### Values of change in volume per atom and maximum gap near the Fermi level calculated for point defects in crystals that contain magnesium

Calculations with PBE, carried out in VASP, provided the change in volume per atom and maximum gap near the Fermi level of the 15 point defects in crystals that contain magnesium given in the table.

```
crystal	crystal structure	defect	change in volume (%)	max. gap near the Fermi level (eV)
MgGa2O4	spinel	Li-doped, cell of 28 atoms	-0.307	3.293
MgSiN2	Pna2_1	Au-doped, cell of 32 atoms	1.552	2.562
Mg4Se3S	Pm-3m	Cl-doped, cell of 32 atoms	1.808	1.946
SrMg2N2	P-3m1	S-doped, cell of 30 atoms	4.199	1.600
Mg2ZnCdO4	R3m	Bi-doped, cell of 32 atoms	2.860	1.486
MgZnO2	R3m	7.14% F, +3% biaxial strain in the (0001) plane	1.240	1.320
MgCd3S4	Amm2	8.33% In	1.179	1.305
MgZn3O4	P-4m2	Ga-doped, cell of 32 atoms	0.635	1.084
Mg2Zn3O5	R3m	Cd-doped, cell of 30 atoms	2.242	1.042
MgZnCdO3	P3m1	Al-doped, cell of 24 atoms	-0.254	0.849
LiMg6GaO8	P4/mmm	Au-doped, cell of 32 atoms	3.997	0.844
MgCdTe2	P3m1	Bi-doped, cell of 36 atoms	0.401	0.823
MgZn4O5	R3m	Al-doped, cell of 30 atoms	-0.211	0.733
Mg2Cd2Te3Se	Amm2	Bi-doped, cell of 32 atoms	1.740	0.597
MgZn3Cd2O6	R3	Sb-doped, cell of 24 atoms	1.335	0.520
```

With 4.199 %, S-doped SrMg2N2 has the largest change in volume per atom of all crystals in the table, whereas the change in volume per atom of Li-doped MgGa2O4 is smallest, at −0.307 %. A systematic dependence of the maximum gap near the Fermi level on the change in volume per atom cannot be identified from these data.